# Calculated effective hole mass and lattice parameter a of crystals of space group Pmm2 that contain sulfur

This table gives calculated values, not measured ones: the effective hole mass and lattice parameter a of 7 crystals of space group Pmm2 that contain sulfur, obtained with PBE in CP2K.

```
crystal	hole mass (mₑ)	a (Å)
MgZn5S6	0.40	3.89
ZnCdSeS	0.23	4.09
ZnPbSeS	0.57	4.12
Zn4Te2SeS	0.20	4.18
Zn3CdTe2SeS	0.18	4.28
Zn2Cd2Te2SeS	0.14	4.29
ZnCd3Te2SeS	0.14	4.41
```

In general, the effective hole mass falls as the lattice parameter a rises, although not in every case. ZnPbSeS departs from this tendency: its lattice parameter a is larger than that of MgZn5S6 (4.12 Å against 3.89 Å), yet its effective hole mass is larger (0.57 mₑ against 0.40 mₑ). For the 4 crystals that contain tellurium, the mean effective hole mass comes to 0.17 mₑ. The remaining crystals average 0.40 mₑ. Whether each of these crystals can actually be made lies outside what such calculations show, and some exist only on paper.